For 11 crystals that contain indium, the static permittivity, maximum zone-centre phonon frequency without LO shift, density and refractive index were calculated with r2SCAN+D3(BJ) using the unnamed code, and the results are gathered in the following table.

```
crystal    structure  static relative permittivity  max. phonon at Γ, no LO shift (cm⁻¹)  density (g/cm³)  long-wavelength refractive index
Sc2GaInO6         R3                          16.0                                   657              5.4                             2.076
In2O3           R-3c                          11.9                                   618              7.3                             2.108
TaNbIn2O8         P2                          18.1                                   821              7.3                             2.158
Al2GaInN4      P-42m                           9.4                                   699              5.2                             2.275
InAlN2          P3m1                          10.0                                   733              5.5                             2.361
InAlN2         P-4m2                          10.0                                   655              5.6                             2.371
InPSe2S2          C2                           9.2                                   544              3.9                             2.433
ScInN2        Pmn2_1                          11.6                                   633              5.3                             2.516
YScInN3         P3m1                          40.6                                   612              6.3                             2.860
AlGa4InP6         R3                          11.0                                   449              4.0                             2.988
Ga2InP3        I-4m2                          11.8                                   370              4.4                             3.078
```

- The highest maximum zone-centre phonon frequency without LO shift in the table is found for TaNbIn2O8, namely 821 cm⁻¹, and the lowest for Ga2InP3, namely 370 cm⁻¹.
- Looking across the table, the refractive index is mostly lower where the maximum zone-centre phonon frequency without LO shift is higher, even if this does not hold for every pair of crystals.
- The comparison between InAlN2 (P3m1) and In2O3 does not fit this picture. The maximum zone-centre phonon frequency without LO shift of InAlN2 (P3m1) is 733 cm⁻¹, higher than the 618 cm⁻¹ of In2O3, but the refractive index of InAlN2 (P3m1) is higher, at 2.361 compared with 2.108.